Each row of the table below is one of 16 films with (001) faces. The columns give the work function and density of states near the Fermi level, which we calculated with BLYP in SIESTA 5.4.2. All structures had been relaxed with PBEsol before we ran the calculations described here.

| crystal | crystal structure | film | work function (eV) | DOS within 0.2 eV of the Fermi level (states/eV per atom) |
|---|---|---|---|---|
| Ti2Co(001) | I4/mmm | 9.5 Å | 2.97 | 1.407 |
| CoPd(001) | C2/m | 13.1 Å | 4.38 | 1.226 |
| MnTe2(001) | Pa-3 | 12.6 Å | 4.07 | 0.861 |
| W2Mo(001) | I4/mmm | 14.2 Å | 3.24 | 0.820 |
| TiSi(001) | Pnma | 12.4 Å | 3.42 | 0.786 |
| ZrSi(001) | Pnma | 10.6 Å | 3.17 | 0.684 |
| MnSi(001) | P2_13 | 4.5 Å | 3.83 | 0.641 |
| TiSi2(001) | Fddd | 10.6 Å | 3.13 | 0.588 |
| PtSi(001) | Pnma | 5.9 Å | 4.34 | 0.546 |
| Al4Ni3(001) | C2/m | 9.1 Å | 3.77 | 0.537 |
| NiGe(001) | Pnma | 5.7 Å | 3.93 | 0.503 |
| Al6Ni5Pd(001) | C2/m | 18.4 Å | 4.08 | 0.437 |
| BaPtAs(001) | P2_13 | 10.1 Å | 2.58 | 0.422 |
| MgAl2Cu(001) | Cmcm | 7.0 Å | 3.37 | 0.407 |
| HfN(001) | rock salt | 11.2 Å | 1.73 | 0.318 |
| Li2Pt3B(001) | P4_332 | 10.1 Å | 3.85 | 0.255 |

We looked for a trend between the density of states near the Fermi level and the work function and did not find one in this table. The mean density of states near the Fermi level was 0.927 states/eV per atom for the 3 crystals that contain titanium and 0.589 states/eV per atom for all the others. The density of states near the Fermi level was highest for Ti2Co(001) at 1.407 states/eV per atom and lowest for Li2Pt3B(001) at 0.255 states/eV per atom.